### Crystals that contain cobalt: elastic constant C12, elastic constant C11 and minimum optical phonon frequency

Calculated elastic constant C12, elastic constant C11 and minimum optical phonon frequency for 8 crystals that contain cobalt follow. Method: MEAM, program: LAMMPS 22 Jul 2025. Atomic masses were taken from the formulas. They are not calculation output.

| crystal | mean atomic mass (u) | C12 (GPa) | C11 (GPa) | min. optical phonon at Γ (cm⁻¹) |
|---|---|---|---|---|
| Mn3Co5 (Im-3m) | 57.4 | 181.64 | 184.3 | −58 |
| MnCoNi2 (R3m) | 57.8 | 151.85 | 277.8 | 58 |
| FeCoNi2 (P4mm) | 58.0 | 82.88 | 348.4 | 116 |
| FeCoNi2 (R3m) | 58.0 | 145.71 | 300.0 | 94 |
| MnCo3Ni (R3m) | 58.1 | 135.95 | 305.0 | 84 |
| FeCo8 (I4/mmm) | 58.6 | 106.05 | 336.6 | 160 |
| Co6Pd (P-3m1) | 65.7 | 153.02 | 333.2 | 34 |
| CoPt7 (Fm-3m) | 178.1 | 236.54 | 333.6 | 89 |

Elastic constant C12 ranges from 82.88 GPa for FeCoNi2 (P4mm) to 236.54 GPa for CoPt7. As a rule, the elastic constant C12 is lower in crystals whose minimum optical phonon frequency is higher. CoPt7 and MnCoNi2 break the pattern. Minimum optical phonon frequency: 89 cm⁻¹ for CoPt7, 58 cm⁻¹ for MnCoNi2. Elastic constant C12: 236.54 GPa for CoPt7, 151.85 GPa for MnCoNi2, so the elastic constant C12 of CoPt7 is higher. In the phonon frequency table, a negative value marks an imaginary frequency, so the structure is not stable as given.